**Calculated band gaps of crystals that contain boron**

The table below lists the band gaps of 7 crystals that contain boron, as calculated with r2SCAN+D3(BJ) in VASP. Structural relaxation was carried out earlier with PBE, and the relaxed structures served as input for these calculations. The mean atomic mass is taken from the chemical formula and does not depend on the calculations.

| crystal | mean atomic mass (u) | band gap (eV) |
|---|---|---|
| InBSb2 (R3m) | 92 | 0.0 |
| Al2B3Sb5 (I-4m2) | 70 | 0.2 |
| Al3BSb3As (R3m) | 66 | 0.0 |
| InBAsP (Pmm2) | 58 | 0.0 |
| BAs (zinc blende) | 43 | 1.4 |
| Al2BAsN4 (Pm) | 24 | 1.6 |
| AlB5N6 (P3m1) | 14 | 3.9 |

For most pairs of crystals in the table, the one whose band gap is larger has the lower mean atomic mass. The tendency does not hold for Al2B3Sb5 and InBAsP. Here the crystal with the larger band gap is Al2B3Sb5 (0.2 eV against 0.0 eV), but the mean atomic mass of Al2B3Sb5 (70 u) is higher than that of InBAsP (58 u). A mean band gap of 0.1 eV is found for the 3 crystals that contain antimony, and one of 1.7 eV for the remaining crystals.